### Calculated maximum shift of a host atom and outward shift of the neighbours of point defects in crystals that contain phosphorus

Values of maximum shift of a host atom and outward shift of the neighbours were computed with r2SCAN+rVV10 in the unnamed plane-wave code for 8 point defects in crystals that contain phosphorus. They are listed below.

```
crystal	crystal structure	defect	max. shift of a host atom (Å)	mean outward shift of neighbours (Å)
InBP2	P3m1	B-on-P antisite (3-fold site), cell of 36 atoms	0.3	-0.24
BP	P6_3/mmc	P vacancy, cell of 47 atoms	0.1	-0.10
AlGa6P4N3	R3m	Al-on-Ga antisite (site 2 of 6), cell of 42 atoms	0.0	0.00
LiNi2P2	I4/mmm	P vacancy, cell of 24 atoms	0.2	0.03
AlInP2	P-4m2	P-on-Al antisite, cell of 32 atoms	0.0	0.04
AlIn3P3N	Amm2	In vacancy (next to 2 N and 2 P), cell of 31 atoms	0.6	0.21
SrCaCu2P2	P-3m1	Cu vacancy, cell of 23 atoms	0.1	0.04
Al3InP4	I-42m	In-on-Al antisite (site 2 of 2), cell of 32 atoms	0.1	0.14
```

Comparing the outward shift of the neighbours with the maximum shift of a host atom for these crystals gives no clear relation. For the 4 crystals that contain aluminium, the mean outward shift of the neighbours is 0.10 Å. The rest have a mean of -0.07 Å.